**Calculated values of mean nearest-neighbour distance and electron affinity for films that contain titanium**

We calculated the mean nearest-neighbour distance and electron affinity of 9 films that contain titanium with PBE in VASP. The table reports the results.

| crystal | crystal structure | film | mean nearest-neighbour distance (Å) | electron affinity (eV) |
|---|---|---|---|---|
| TiPtGe(110) | half-Heusler | 10.6 Å | 2.541 | 4.24 |
| SrTiNi2Sb2(11-20) | R3m | 6.5 Å | 2.528 | 3.71 |
| TiCoSb(110) | half-Heusler | 12.5 Å | 2.464 | 4.06 |
| ZrTiS4(010) | P2_1/m | 3.7 Å | 2.321 | 4.91 |
| TiSnPb2O6(010) | Amm2 | 16.0 Å | 2.039 | 3.23 |
| TiSnO4(010) | Cmmm | 10.1 Å | 1.984 | 5.61 |
| TiSiC2(11-20) | R3m | 4.8 Å | 1.882 | 4.06 |
| HfTiO4(110) | I4_1/amd | 9.6 Å | 1.870 | 4.37 |
| TiZnO3(11-20) | R3c | 5.1 Å | 1.864 | 3.93 |

Sorting the crystals by mean nearest-neighbour distance leaves their electron affinities without a recognizable pattern. At 5.61 eV, the electron affinity of TiSnO4(010) is the largest in the table. At the other end stands TiSnPb2O6(010), with 3.23 eV.